For this comparison I took 9 crystals that contain oxygen and calculated their minimum direct gaps with HSEsol, using VASP. The structures themselves come from an earlier relaxation with PBEsol. The mean atomic mass in the table follows from the formula alone, not from any calculation.

```
crystal            mean atomic mass (u)  minimum direct gap (eV)
LaTaN2O (Fmmm)                     72.8                      1.6
InCuO2 (P6_3/mmc)                  52.6                      2.6
SrTiSeO2 (Pmm2)                    49.3                      2.2
CrIn6O12 (R-3)                     49.1                      1.8
AlInO3 (P6_3/mmc)                  38.0                      4.3
AlCuO2 (R-3m)                      30.6                      3.9
Na2TiMoO6 (R3)                     28.6                      3.3
Sc2AlGaO6 (P-6m2)                  28.3                      5.1
MgTiO3 (R-3)                       24.0                      5.2
```

Of all the crystals in the table, MgTiO3 has the largest minimum direct gap, 5.2 eV. The smallest minimum direct gap, 1.6 eV, belongs to LaTaN2O. Crystals with a higher mean atomic mass mostly turn out to have a smaller minimum direct gap. The tendency does not hold for InCuO2 compared with CrIn6O12. Although the mean atomic mass of InCuO2 is higher (52.6 u against 49.1 u), its minimum direct gap, 2.6 eV, is larger than the 1.8 eV of CrIn6O12. Averaging the minimum direct gap gives 4.4 eV for the 3 crystals that contain aluminium and 2.8 eV for all the others. Na2TiMoO6 and Sc2AlGaO6 have almost the same mean atomic mass, 28.6 u and 28.3 u, but clearly different minimum direct gaps: 3.3 eV and 5.1 eV.